Crystals that contain nitrogen: minimum direct gaps

The table lists the minimum direct gaps of 9 crystals that contain nitrogen, which we calculate with HSEsol in the unnamed code. The crystal structures stem from an earlier PBE relaxation. The mean atomic mass does not come from the calculations but follows from the formula.

| crystal | structure | mean atomic mass (u) | minimum direct gap (eV) |
|---|---|---|---|
| La4Se3N2 | Pnnm | 91.17 | 2.1 |
| GaIn2N3 | Cm | 56.90 | 1.0 |
| YGa2InN4 | Cm | 49.90 | 1.8 |
| YScGaN3 | C2/c | 40.93 | 2.0 |
| YSc2Ga2N5 | R3m | 38.83 | 2.5 |
| Al3In2N5 | R-3m | 38.06 | 3.3 |
| YSc3GaN5 | R3m | 36.35 | 2.3 |
| ScAlN2 | R-3m | 24.99 | 2.7 |
| Ti3Si3N8 | P-6 | 24.28 | 3.3 |

Crystals with a higher mean atomic mass mostly have a smaller minimum direct gap. An exception is La4Se3N2, whose mean atomic mass of 91.17 u is higher than that of YGa2InN4 (49.90 u), while its minimum direct gap, 2.1 eV, is larger than that of YGa2InN4, 1.8 eV. Some of these crystals exist only on paper, and calculations like these do not reveal whether every one of them can be made.